### Films that contain nitrogen and their calculated ionisation energy, band gap and electron affinity

For 8 films that contain nitrogen, the table gives the ionisation energy, band gap and electron affinity as obtained from PBEsol+D3(BJ) calculations carried out with VASP. The crystal structures used here had been relaxed beforehand with PBEsol.

```
crystal,crystal structure,film,ionisation energy (eV),band gap (eV),electron affinity (eV)
AlN(10-10),wurtzite,5.4 Å,5.76,2.539,3.22
Si2GeN4(100),P2_1/m,13.5 Å,6.91,1.227,5.69
AlGaAsN(11-20),P3m1,10.6 Å,4.48,0.298,4.18
In2AsN(11-20),P3m1,7.7 Å,4.93,0.383,4.55
AlBN2(11-20),P3m1,5.7 Å,5.13,2.340,2.79
ZnSiN2(11-20),P3m1,4.6 Å,5.61,1.141,4.47
MgGeN2(100),Pna2_1,13.7 Å,4.89,1.440,3.45
Si3N4(0001),P6_3/m,5.8 Å,6.24,2.263,3.98
```

Crystals with a larger band gap tend to have a smaller electron affinity, although the trend is not without exceptions. The trend does not hold for Si2GeN4(100) and AlGaAsN(11-20). With 1.227 eV, Si2GeN4(100) has the larger band gap (against 0.298 eV for AlGaAsN(11-20)), but its electron affinity is larger: 5.69 eV against 4.18 eV.